## Calculated defect formation energy and maximum gap near the Fermi level of silicon vacancies

This table contains calculated defect formation energy and maximum gap near the Fermi level for 15 silicon vacancies. Method: PBE. Code: Quantum ESPRESSO 7.5.

```
crystal	crystal structure	defect	defect formation energy (eV)	max. gap near the Fermi level (eV)
Si4PbC5	R3m	Si vacancy (site 2 of 4), cell of 29 atoms	0.9	0.761
Zn2SiO4	I-42d	Si vacancy, cell of 27 atoms	14.0	1.799
SnSiO4	Cmmm	Si vacancy, cell of 23 atoms	12.6	1.984
SiC	P6_3mc	Si vacancy (site 2 of 2), cell of 31 atoms	6.2	0.832
Si2Sn	Imm2	Si vacancy (next to 2 Si and 2 Sn), cell of 29 atoms	2.6	0.204
Si3Ge3N8	Pm	Si vacancy (site 2 of 3), cell of 27 atoms	11.2	2.043
Si5SnC6	P3m1	Si vacancy (site 2 of 5), cell of 35 atoms	7.0	0.824
Si3N4	Fd-3m	Si vacancy (6-fold site), cell of 27 atoms	6.9	2.440
Lu2Si2O7	C2/m	Si vacancy, cell of 32 atoms	15.5	3.836
Si3Ge	R3m	Si vacancy (next to 3 Ge and 1 Si), cell of 27 atoms	2.9	0.378
Si6GeC5	P31m	Si vacancy (site 1 of 3), cell of 35 atoms	2.9	0.532
Si4GeC5	R3m	Si vacancy (site 3 of 4), cell of 39 atoms	7.0	0.668
SiGeO4	P2_1	Si vacancy, cell of 23 atoms	15.1	2.067
SiO2	P6_322	Si vacancy, cell of 35 atoms	7.7	4.367
BaSi2	Pnma	Si vacancy (site 3 of 3), cell of 23 atoms	0.6	0.317
```

A higher defect formation energy mostly goes with a larger maximum gap near the Fermi level in these crystals. A deviation: the Si vacancy in Zn2SiO4 has defect formation energy 14.0 eV and maximum gap near the Fermi level 1.799 eV, while the Si vacancy in Si3N4 has defect formation energy 6.9 eV and maximum gap near the Fermi level 2.440 eV. Although the defect formation energy of the Si vacancy in Zn2SiO4 is higher, its maximum gap near the Fermi level is smaller. For the 5 members that contain oxygen, the mean maximum gap near the Fermi level is 2.811 eV. For all other members it is 0.900 eV.

Energies are for neutral defects. Atoms removed or added are exchanged with the pure elements.